Results for sheets that contain gallium: ionisation energy, minimum direct gap and mean nearest-neighbour distance

The values in this table come from PBE+D3(BJ) calculations in GPAW and cover the ionisation energy, minimum direct gap and mean nearest-neighbour distance of 11 sheets that contain gallium.

```
crystal,form,ionisation energy (eV),minimum direct gap (eV),mean nearest-neighbour distance (Å)
AlGaCl6,2 layers,7.84,3.876,2.342
LiGaCl4,2 layers,7.74,3.241,2.389
GaTeCl,3 layers,6.52,2.234,2.368
GaSBr,single layer,6.33,1.530,2.470
GaS,"parallel, S over S",6.10,2.340,2.356
Ga3Se2S,single layer,5.97,2.276,2.428
GaInSeS,"turned 180°, Se over Ga",5.88,1.214,2.513
Ga5In3Se8,single layer,5.83,1.756,2.515
Ga3SeS2,2 layers,5.76,1.796,2.381
GaSe,"parallel, Se over a hollow",5.46,1.553,2.468
Ga3TeSe2,2 layers,5.20,1.313,2.496
```

AlGaCl6 marks the lower end of the mean nearest-neighbour distance values with 2.342 Å, and Ga5In3Se8 the upper end with 2.515 Å. Where the minimum direct gap is larger, the mean nearest-neighbour distance is mostly smaller. Counter to this tendency, the mean nearest-neighbour distance of LiGaCl4 (2.389 Å) is larger than that of GaTeCl (2.368 Å), even though the minimum direct gap of LiGaCl4 is larger (3.241 eV vs 2.234 eV).